Table of elastic constant C44, mean nearest-neighbour distance, Debye temperature and bulk modulus for crystals of four elements

This table holds 8 crystals of four elements. Each row gives the elastic constant C44, mean nearest-neighbour distance, Debye temperature and bulk modulus, calculated with SevenNet-0 in SevenNet. Keep in mind that calculations of this kind cannot tell us whether every crystal here can be made. Some are only known on paper.

| crystal | structure | C44 (GPa) | mean nearest-neighbour distance (Å) | elastic Debye temperature (K) | bulk modulus (GPa) |
|---|---|---|---|---|---|
| NbVCN | P3m1 | 70.8 | 2.1386 | 596 | 267 |
| NaLaSn2O6 | P4/mmm | 57.7 | 2.1971 | 464 | 137 |
| AlInCo2Cu2 | P3m1 | 45.9 | 2.5517 | 323 | 132 |
| MnCo9PtRu | P3m1 | 44.4 | 2.4863 | 333 | 208 |
| BaFe2AsP | I4mm | 25.4 | 2.4550 | 282 | 65 |
| Zn3CdHgS5 | R3m | 16.2 | 2.4074 | 243 | 61 |
| CsInPb2F6 | R3 | 9.8 | 2.4959 | 120 | 17 |
| InAuTeSe | R3m | 3.3 | 2.6693 | 106 | 24 |

The elastic constant C44 of NbVCN is 70.8 GPa. This is the highest value here. The lowest value belongs to InAuTeSe, at 3.3 GPa. As a rule, a higher elastic constant C44 comes with a higher Debye temperature. The rule is a tendency, not a law. MnCo9PtRu has an elastic constant C44 of 44.4 GPa and a Debye temperature of 333 K. AlInCo2Cu2 has a higher elastic constant C44, 45.9 GPa. Its Debye temperature, 323 K, is nonetheless lower. This pair goes against the trend. The mean elastic constant C44 is 19.7 GPa for the 3 crystals that contain indium and 42.9 GPa for all others.